### Point defects in crystals that contain tantalum: defect formation energy, density of states near the Fermi level and outward shift of the neighbours

For 7 point defects in crystals that contain tantalum, the defect formation energy, density of states near the Fermi level and outward shift of the neighbours were calculated in the unnamed plane-wave code at the PBE level and are listed in the table.

| crystal | crystal structure | defect | defect formation energy (eV) | DOS within 0.4 eV of the Fermi level (states/eV per atom) | mean outward shift of neighbours (Å) |
|---|---|---|---|---|---|
| Ta3SiGe5 | C2 | Ge vacancy (next to 5 Ge and 5 Ta), cell of 26 atoms | 1.21 | 0.35 | 0.0 |
| Ti2TaVSi4 | Pmm2 | Ta vacancy, cell of 31 atoms | 1.58 | 0.62 | 0.0 |
| Ta2NbVN4 | Cm | V-on-Ta antisite (site 1 of 2), cell of 24 atoms | 0.17 | 0.14 | 0.0 |
| TaWMoN3 | R3 | Ta-on-Mo antisite, cell of 24 atoms | -1.68 | 0.45 | 0.0 |
| TaW2 | Fmmm | Ta-on-W antisite, cell of 36 atoms | 0.23 | 0.53 | 0.0 |
| Ba3Ti2TaO9 | P-3m1 | Ba vacancy (site 1 of 2), cell of 29 atoms | 3.57 | 0.00 | 0.0 |
| TaNb2VC3 | R3m | Ta vacancy, cell of 27 atoms | 5.15 | 0.52 | 0.0 |

At the two ends of the density of states near the Fermi level range are the Ta vacancy in Ti2TaVSi4, with 0.62 states/eV per atom, and the Ba vacancy in Ba3Ti2TaO9, with 0.00 states/eV per atom. Knowing the defect formation energy of a crystal in this table says little about its density of states near the Fermi level. Defect energies are given for neutral defects, with atoms exchanged with the pure elements.